This table contains calculated values of the ionisation energy, minimum direct gap, surface energy and electron affinity for 14 films that contain copper. The calculations were made with LDA in GPAW.

```json
[
  {"crystal": "CuPN2(110)", "crystal structure": "I-42d", "film": "4.6 Å", "ionisation energy (eV)": 5.95, "minimum direct gap (eV)": 1.554, "surface energy (J/m²)": 1.955, "electron affinity (eV)": 4.39},
  {"crystal": "BaSrCuBrO2(11-20)", "crystal structure": "R3m", "film": "8.2 Å", "ionisation energy (eV)": 3.32, "minimum direct gap (eV)": 1.552, "surface energy (J/m²)": 0.640, "electron affinity (eV)": 1.77},
  {"crystal": "GaCuSe2(110)", "crystal structure": "I-42d", "film": "7.8 Å", "ionisation energy (eV)": 5.33, "minimum direct gap (eV)": 1.103, "surface energy (J/m²)": 0.550, "electron affinity (eV)": 4.23},
  {"crystal": "BaCuTeF(100)", "crystal structure": "P4/nmm", "film": "6.5 Å", "ionisation energy (eV)": 3.19, "minimum direct gap (eV)": 1.076, "surface energy (J/m²)": 0.572, "electron affinity (eV)": 2.44},
  {"crystal": "InCuTe2(110)", "crystal structure": "I-42d", "film": "4.3 Å", "ionisation energy (eV)": 5.00, "minimum direct gap (eV)": 1.022, "surface energy (J/m²)": 0.418, "electron affinity (eV)": 4.08},
  {"crystal": "ScInCu2O4(010)", "crystal structure": "C2/m", "film": "6.4 Å", "ionisation energy (eV)": 4.90, "minimum direct gap (eV)": 0.989, "surface energy (J/m²)": 1.127, "electron affinity (eV)": 3.94},
  {"crystal": "BaCuP(11-20)", "crystal structure": "P6_3/mmc", "film": "4.1 Å", "ionisation energy (eV)": 3.01, "minimum direct gap (eV)": 0.829, "surface energy (J/m²)": 0.820, "electron affinity (eV)": 2.27},
  {"crystal": "BaSrCuO3(010)", "crystal structure": "Imm2", "film": "8.0 Å", "ionisation energy (eV)": 3.62, "minimum direct gap (eV)": 0.719, "surface energy (J/m²)": 0.920, "electron affinity (eV)": 2.91},
  {"crystal": "AlInCu2O4(010)", "crystal structure": "C2/m", "film": "6.0 Å", "ionisation energy (eV)": 5.02, "minimum direct gap (eV)": 0.542, "surface energy (J/m²)": 1.087, "electron affinity (eV)": 4.48},
  {"crystal": "CuBiSeO(100)", "crystal structure": "P4/nmm", "film": "3.9 Å", "ionisation energy (eV)": 3.98, "minimum direct gap (eV)": 0.526, "surface energy (J/m²)": 0.582, "electron affinity (eV)": 3.62},
  {"crystal": "InCuO2(11-20)", "crystal structure": "P6_3/mmc", "film": "6.6 Å", "ionisation energy (eV)": 5.01, "minimum direct gap (eV)": 0.420, "surface energy (J/m²)": 1.058, "electron affinity (eV)": 4.61},
  {"crystal": "GaCu2BSe4(100)", "crystal structure": "I-4", "film": "10.7 Å", "ionisation energy (eV)": 5.49, "minimum direct gap (eV)": 0.411, "surface energy (J/m²)": 1.058, "electron affinity (eV)": 5.27},
  {"crystal": "CuAsS(100)", "crystal structure": "Pnma", "film": "5.6 Å", "ionisation energy (eV)": 4.75, "minimum direct gap (eV)": 0.337, "surface energy (J/m²)": 0.625, "electron affinity (eV)": 4.41},
  {"crystal": "Cu3AgO2(110)", "crystal structure": "Cmce", "film": "8.7 Å", "ionisation energy (eV)": 5.82, "minimum direct gap (eV)": 0.216, "surface energy (J/m²)": 1.119, "electron affinity (eV)": 5.60}
]
```

Crystals with a higher ionisation energy tend to have a larger electron affinity as well. An exception is CuPN2(110): its ionisation energy is higher than that of InCuO2(11-20) (5.95 eV against 5.01 eV), yet its electron affinity is smaller (4.39 eV against 4.61 eV). The mean electron affinity is 2.35 eV for the 4 crystals that contain barium and 4.46 eV for all others in the table. The electron affinity ranges from 1.77 eV for BaSrCuBrO2(11-20) to 5.60 eV for Cu3AgO2(110).